### Computed mean nearest-neighbour distance, ionisation energy and band gap of films with (001) faces

The table gives mean nearest-neighbour distance, ionisation energy and band gap of 19 films with (001) faces. These are calculated values, obtained with LDA in VASP 6.6.1.

```
crystal        crystal structure                     film  mean nearest-neighbour distance (Å)  ionisation energy (eV)  band gap (eV)
PdAs2(001)                  Pa-3                    6.0 Å                                2.388                     5.1           0.15
Mg2SO(001)                     –    8 Å, S at the surface                                2.116                     4.7           0.40
PbS(001)                       –  15 Å, Pb at the surface                                2.803                     4.4           0.56
SrPb2S3(001)                   –   9 Å, Pb at the surface                                2.848                     4.7           0.96
AgTcO4(001)               I4_1/a                    8.3 Å                                1.826                     7.1           1.01
TiO2(001)               I4_1/amd                   14.2 Å                                1.915                     6.5           1.36
InCl(001)                      –   9 Å, In at the surface                                2.775                     5.2           1.54
TaNO(001)                 P2_1/c                    7.6 Å                                1.948                     7.2           1.75
AlGaO3(001)                 C2/m                    5.5 Å                                1.894                     7.3           2.11
MgTi2O5(001)                Cmcm                   14.8 Å                                1.846                     6.4           2.23
SrCa2S3(001)                   –   9 Å, Ca at the surface                                2.826                     5.3           2.28
InAuCl2(001)                   –   9 Å, Au at the surface                                2.417                     6.6           2.47
Ta2O5(001)                  C2/m                    6.9 Å                                1.902                     6.7           2.54
BaSrSnO4(001)                  –  13 Å, Sr at the surface                                2.212                     4.9           2.81
HfO2(001)                 rutile                    8.0 Å                                1.976                     5.5           3.17
ZrHfO4(001)               P2_1/c                    8.0 Å                                1.999                     6.7           3.31
SiO2(001)               P4_12_12                    6.9 Å                                1.579                     8.1           3.54
MgF2(001)                 rutile                    4.5 Å                                1.872                     7.8           5.66
LiF(001)               rock salt                   17.6 Å                                1.949                     8.0           7.15
```

The ionisation energy ranges from 4.4 eV for PbS(001) to 8.1 eV for SiO2(001). The trend is negative. Crystals whose mean nearest-neighbour distance is larger usually show a lower ionisation energy. Compare LiF(001) and MgTi2O5(001). Mean nearest-neighbour distance: 1.949 Å and 1.846 Å. Ionisation energy: 8.0 eV and 6.4 eV. So LiF(001) has the larger mean nearest-neighbour distance but the higher ionisation energy. PdAs2(001) (2.388 Å) and InAuCl2(001) (2.417 Å) are close in mean nearest-neighbour distance. Their ionisation energy values, 5.1 eV and 6.6 eV, are well apart.